**Calculated volume per atom and lattice parameter c of crystals of space group R3c**

The following table summarises the volume per atom and lattice parameter c of 9 crystals of space group R3c, each calculated with CHGNet 0.3.0 as implemented in the chgnet package.

| crystal | volume per atom (Å³) | c (Å) |
|---|---|---|
| TiFeO3 | 10.841 | 13.873 |
| TiVO3 | 10.915 | 14.094 |
| ScGaO3 | 10.964 | 13.943 |
| TiMnO3 | 11.072 | 13.915 |
| AlBiO3 | 11.368 | 13.358 |
| VInO3 | 11.883 | 14.143 |
| ScInO3 | 12.591 | 14.609 |
| ScBiO3 | 14.045 | 14.547 |
| LaBiO3 | 17.445 | 15.578 |

Among the crystals in the table, LaBiO3 has the largest lattice parameter c (15.578 Å) and AlBiO3 has the smallest lattice parameter c (13.358 Å). Looking down the table, one sees that the volume per atom mostly follows the lattice parameter c: crystals with a larger lattice parameter c usually have a larger volume per atom. A comparison of TiVO3 with AlBiO3 runs against this tendency: TiVO3 has a larger lattice parameter c (14.094 Å against 13.358 Å), and yet its volume per atom, 10.915 Å³, is smaller than the 11.368 Å³ of AlBiO3.